## Calculated basal-plane product of resistivity and mean free path and lattice parameter a of crystals of space group R-3m that contain carbon

The table lists the basal-plane product of resistivity and mean free path and lattice parameter a of 14 crystals of space group R-3m that contain carbon. All values were calculated with r2SCAN in the unnamed code.

| crystal | basal-plane product of resistivity and mean free path (×10⁻¹⁶ Ω m²) | a (Å) |
|---|---|---|
| ZrHfC2 | 29.931 | 3.306 |
| ScNbC2 | 26.688 | 3.202 |
| HfTiC2 | 26.151 | 3.182 |
| La2C | 16.030 | 3.739 |
| Hf3C2 | 14.451 | 3.287 |
| Hf2AlC | 13.768 | 3.264 |
| Hf2GaC | 13.046 | 3.278 |
| Ti2AlC | 12.787 | 3.056 |
| Ti2GaC | 12.211 | 3.068 |
| Ta2C | 11.876 | 3.106 |
| Nb2GaC | 11.834 | 3.149 |
| HfNbC2 | 10.988 | 3.218 |
| Ti2C | 10.103 | 3.078 |
| Ti2CN | 8.481 | 3.023 |

No crystal in the table exceeds the basal-plane product of resistivity and mean free path of ZrHfC2, which is 29.931 ×10⁻¹⁶ Ω m². None falls below that of Ti2CN, which is 8.481 ×10⁻¹⁶ Ω m². In most pairs of crystals, the one with the larger basal-plane product of resistivity and mean free path also has the larger lattice parameter a. HfTiC2 and Hf2GaC go against this tendency. HfTiC2 has the larger basal-plane product of resistivity and mean free path, 26.151 ×10⁻¹⁶ Ω m² against 13.046 ×10⁻¹⁶ Ω m². Yet its lattice parameter a is smaller, 3.182 Å against 3.278 Å.